I run LDA calculations in Quantum ESPRESSO 7.5 for 11 crystals that contain manganese, and the table shows the resulting maximum atomic spin moments. The structures come from an earlier relaxation with PBEsol, not with the method used here. The column with the mean atomic mass needs no calculation beyond the formula.

\begin{tabular}{lrrr}
\hline
crystal & structure & mean atomic mass (u) & max. spin moment of an atom (μB) \\
\hline
MnO2 & Pnma & 29.0 & 2.17 \\
MnS2 & Pnma & 39.7 & 1.89 \\
MgMn3C & Pm-3m & 40.2 & 1.50 \\
MnP & Pnma & 43.0 & 1.18 \\
MnMoB2 & I-4m2 & 43.1 & 1.57 \\
MnCoP & P-62m & 48.3 & 2.36 \\
MnAlFe2 & Heusler & 48.4 & 2.10 \\
MnCo2Si & Heusler & 50.2 & 2.79 \\
Mn5CdSe & P4/mmm & 66.6 & 2.88 \\
MnSe2 & Pnma & 71.0 & 2.22 \\
MnCoPt & I4mm & 103.0 & 2.65 \\
\hline
\end{tabular}

Crystals with a higher mean atomic mass mostly have a larger maximum atomic spin moment as well, though not without exception. Against this tendency, MnP has a higher mean atomic mass than MnO2 (43.0 u against 29.0 u) and yet a smaller maximum atomic spin moment (1.18 μB against 2.17 μB). The crystals that contain cobalt (3 of them) have a mean maximum atomic spin moment of 2.60 μB, the others one of 1.94 μB.